The table below lists 6 crystals of space group Pna2_1 that contain oxygen. For each crystal it gives the effective electron mass and lattice parameter a. All values were calculated with PBEsol in VASP.

```
crystal,electron mass (mₑ),a (Å)
LiGaO2,0.4,5.401
NbPO4,0.9,5.396
LiNbO3,0.8,5.380
LiAlO2,0.5,5.274
AlCuO2,0.6,5.210
SiO2,0.5,5.103
```

Sorting the crystals by effective electron mass does not sort them by lattice parameter a. No clear link between the two appears here. Which crystal has the largest lattice parameter a? The answer is LiGaO2, with 5.401 Å. The smallest lattice parameter a is found for SiO2, with 5.103 Å.